## Computed lattice parameter a and density of selected crystals with the cubic perovskite structure

The following lattice parameter a and density of 11 crystals with the cubic perovskite structure come from calculations I ran in VASP with PBE. Unlike the other columns, the mean atomic mass is fixed by the formula.

```
crystal  mean atomic mass (u)  a (Å)  density (g/cm³)
TlPdCl3                 83.43  5.355              4.5
LiBC3                   10.76  3.424              2.2
ZnRhSe3                 81.04  4.915              5.7
SiSbS3                  49.20  4.575              4.3
BaTiH3                  37.64  4.119              4.5
VTlSe3                  98.45  4.935              6.8
NiMoSi3                 47.78  4.343              4.8
RbSbS3                  60.68  5.359              3.3
RbCrCl3                 48.76  5.891              2.0
CsBH3                   29.35  3.785              4.5
NbAgCl3                 61.43  4.978              4.1
```

I see a general tendency for mean atomic mass and lattice parameter a to increase together. ZnRhSe3 goes against this. Its mean atomic mass is higher than that of RbCrCl3 (81.04 u against 48.76 u), yet its lattice parameter a is smaller (4.915 Å against 5.891 Å). I find a mean lattice parameter a of 5.408 Å for the 3 crystals that contain chlorine and of 4.432 Å for the remainder. SiSbS3 and RbCrCl3 have nearly the same mean atomic mass (49.20 u and 48.76 u) but clearly different lattice parameter a (4.575 Å and 5.891 Å).